The numbers below are calculated, not measured: refractive index at 589 nm, mean nearest-neighbour distance and minimum direct gap for 7 crystals of two elements, obtained with r2SCAN+rVV10 in VASP 6.6.1.

```
crystal,structure,refractive index at 589 nm,mean nearest-neighbour distance (Å),minimum direct gap (eV)
Mg2C3,Pnnm,2.673,1.67,2.955
PbO,Pbcm,2.797,2.23,2.658
SnS2,P6_3mc,3.072,2.57,1.847
ZrS2,CdI2 type,4.097,2.57,1.807
AuCl3,P2_1/c,2.924,2.29,1.486
PbS,Cmcm,4.581,2.68,1.461
HfS2,P6_3/mmc,3.248,2.56,1.225
```

The highest refractive index at 589 nm in the table belongs to PbS (4.581). The lowest belongs to Mg2C3 (2.673). On the whole, refractive index at 589 nm and mean nearest-neighbour distance rise together here. Where the refractive index at 589 nm is higher, the mean nearest-neighbour distance is usually larger as well. Compare HfS2 with SnS2. Although HfS2 has the higher refractive index at 589 nm, 3.248 against 3.072, its mean nearest-neighbour distance of 2.56 Å is smaller than that of SnS2, 2.57 Å.